The table lists the elastic constant C12 and longitudinal speed of sound of 14 crystals of space group Fm-3m. All values were calculated with MACE-MPA-0 in MACE.

| crystal | C12 (GPa) | longitudinal speed of sound (km/s) |
|---|---|---|
| Rb2SnBr6 | 5 | 2.029 |
| Sr7Ca | 11 | 2.985 |
| K2PtH6 | 15 | 3.191 |
| Ba2ZrTiS6 | 36 | 5.068 |
| K2TaBiO6 | 47 | 6.008 |
| Mg2Sc6O | 63 | 6.215 |
| PaBa2NdO6 | 64 | 5.169 |
| K2HfRuO6 | 71 | 6.743 |
| Sr2TiNbO6 | 97 | 7.389 |
| Ca2AlSbO6 | 104 | 7.940 |
| Ba2AlSbO6 | 116 | 6.203 |
| SrTi2SnO6 | 119 | 7.613 |
| SrCaRu2O6 | 140 | 6.518 |
| TaNbCo6 | 187 | 6.028 |

The elastic constant C12 and the longitudinal speed of sound tend to rise together. There may be exceptions. An exception is TaNbCo6. Its elastic constant C12 of 187 GPa is higher than the 97 GPa of Sr2TiNbO6. Its longitudinal speed of sound of 6.028 km/s is lower than the 7.389 km/s of Sr2TiNbO6. Compare Ba2AlSbO6 with K2HfRuO6. The elastic constant C12 is 116 GPa for Ba2AlSbO6 and 71 GPa for K2HfRuO6. Ba2AlSbO6 thus has the higher elastic constant C12. Its longitudinal speed of sound is nevertheless lower, with 6.203 km/s versus 6.743 km/s. This is another exception. Group the crystals by whether they contain oxygen. There are 9 that do, with a mean longitudinal speed of sound of 6.644 km/s. The others have a mean longitudinal speed of sound of 3.860 km/s. Ca2AlSbO6 has the highest longitudinal speed of sound, with 7.940 km/s. Rb2SnBr6 has the lowest, with 2.029 km/s.